## Substitution energy and gap between filled and empty levels for a set of zirconium-doped crystals

For 8 zirconium-doped crystals, we calculated substitution energy and gap between filled and empty levels with PBEsol, using Quantum ESPRESSO. The results are given in the following table.

```
crystal,crystal structure,defect,substitution energy (eV),gap between filled and empty levels (eV)
BaTiO3,R3m,"Zr-doped, +1% biaxial strain in the (0001) plane, cell of 35 atoms",-0.8,2.39
TaNbO5,Pm,"Zr-doped, cell of 28 atoms",0.8,0.00
MgTi2CdO6,R3,"Zr-doped, cell of 40 atoms",-0.5,3.20
Sc3GaInN5,Cm,"Zr-doped, cell of 30 atoms",0.4,0.00
Li2TiSiO5,P4/nmm,"Zr-doped, cell of 36 atoms",-0.3,3.31
ScTaSiGeO8,I-4m2,"Zr-doped, cell of 48 atoms",0.5,0.00
Ge3N4,Fd-3m,"Zr-doped, cell of 28 atoms",-1.8,1.33
Ti2AlNi2Sb,R3m,"Zr-doped, cell of 24 atoms",-0.2,0.50
```

When the crystals are compared pairwise, the one with the higher substitution energy mostly has the smaller gap between filled and empty levels. Against this trend, Zr-doped Li2TiSiO5 has a higher substitution energy than Zr-doped Ge3N4 (-0.3 eV versus -1.8 eV), and still the gap between filled and empty levels of Zr-doped Li2TiSiO5 is larger: 3.31 eV against 1.33 eV. The mean gap between filled and empty levels is 0.33 eV for the crystals outside the group of 4 that contain titanium, and 2.35 eV within that group.

The defects are neutral, and their energies refer to atoms exchanged with the pure elements.